Computed band gap and minimum optical phonon frequency of crystals that contain cadmium

For 9 crystals that contain cadmium I computed band gap and minimum optical phonon frequency at the rev-vdW-DF2 level in CP2K. The table gives the values.

<table>
<tr><th>crystal</th><th>band gap (eV)</th><th>min. optical phonon at Γ (cm⁻¹)</th></tr>
<tr><td>Cs2CdSnBr2Cl4 (I4/mmm)</td><td>1.6</td><td>−37.55</td></tr>
<tr><td>ZnCdSe2 (P3m1)</td><td>0.5</td><td>−32.14</td></tr>
<tr><td>ZnCd3Se4 (P3m1)</td><td>0.4</td><td>−72.52</td></tr>
<tr><td>Cd2TeSe (P-4m2)</td><td>0.3</td><td>39.73</td></tr>
<tr><td>Cd2Bi2Se5 (P-3m1)</td><td>0.2</td><td>28.67</td></tr>
<tr><td>Hf2Cd (I4/mmm)</td><td>0.0</td><td>85.16</td></tr>
<tr><td>CdHg4S5 (I-4m2)</td><td>0.0</td><td>22.78</td></tr>
<tr><td>YCd3 (Fm-3m)</td><td>0.0</td><td>89.71</td></tr>
<tr><td>HgCdSe2 (P3m1)</td><td>0.0</td><td>23.86</td></tr>
</table>

As a rule, the band gap is smaller where the minimum optical phonon frequency is higher, though not in every case. This does not hold for Cd2TeSe and CdHg4S5. Although Cd2TeSe has the higher minimum optical phonon frequency (39.73 cm⁻¹ against 22.78 cm⁻¹), its band gap of 0.3 eV is larger than that of CdHg4S5, 0.0 eV. The highest minimum optical phonon frequency in the table belongs to YCd3 (89.71 cm⁻¹), the lowest to ZnCd3Se4 (−72.52 cm⁻¹). In the phonon table, I list imaginary frequencies as negative numbers. Wherever one appears, the structure is not stable in this form.